### Table of formation energy, band gap and lattice parameter a for crystals of space group P-43m

For 8 crystals of space group P-43m, we report the formation energy, band gap and lattice parameter a as obtained from calculations with SCAN, run in GPAW 26.7.0. Unlike the other columns, the mean atomic mass is not calculated in these runs. It is derived from the formula alone.

```
crystal     formation energy (eV/atom)  band gap (eV)  a (Å)  mean atomic mass (u)
Ge5C3                             0.61          0.000  4.869                 49.90
Ba4GeBr4                         −1.76          0.288  7.535                104.62
Ca4GeBr4                         −1.58          0.694  6.825                 61.40
AlB3P4                           −0.29          1.266  4.794                 22.91
Li4Zn4As3P                       −0.58          1.317  5.840                 45.42
Li4Zn4AsP3                       −0.61          1.317  5.742                 38.09
AlGa3P4                          −0.53          1.910  5.474                 45.01
Zn4SeS3                          −0.93          2.379  5.438                 54.58
```

Across the table, crystals with a higher formation energy tend to have a smaller lattice parameter a, although the trend is not strict. An example that runs the other way is Li4Zn4As3P, whose formation energy of −0.58 eV/atom is higher than the −0.93 eV/atom of Zn4SeS3, while its lattice parameter a, 5.840 Å, is larger than the 5.438 Å found for Zn4SeS3. Among the crystals listed, the highest formation energy belongs to Ge5C3 (0.61 eV/atom) and the lowest formation energy to Ba4GeBr4 (−1.76 eV/atom).